### Band gap and electron affinity of films with (001) faces

Each row is one of 11 films with (001) faces. The columns give the band gap and electron affinity. These are calculated values (LAK, VASP). Before these calculations, the structures were relaxed with a different method, r2SCAN.

```
crystal       crystal structure                     film  band gap (eV)  electron affinity (eV)
BaCl2(001)                 Pnma                    4.7 Å            6.3                    1.93
MgHf2O5(001)               Cmcm                   10.4 Å            3.9                    1.79
Hf2N2O(001)                C2/c                    7.2 Å            3.7                    3.71
TiO2(001)                  Pnma                   18.0 Å            3.2                    3.75
Al4GeO8(001)               C2/m                   22.7 Å            3.0                    3.92
MgGeO3(001)                Pnma                    9.9 Å            2.7                    4.46
SrCaTe2(001)                  –  13 Å, Ca at the surface            2.4                    2.78
SnO2(001)                 Fd-3m                   11.2 Å            1.7                    4.88
Sc2AlN3(001)               C2/m                   17.7 Å            1.2                    2.58
Li4HN(001)               I4_1/a                    9.8 Å            1.0                    1.51
Si(001)                    Ia-3         13.3 Å, H-capped            0.6                    3.92
```

The electron affinity spans from 1.51 eV for Li4HN(001) to 4.88 eV for SnO2(001). Band gap and electron affinity seem unrelated in this set of crystals. Neither follows the other in a clear way.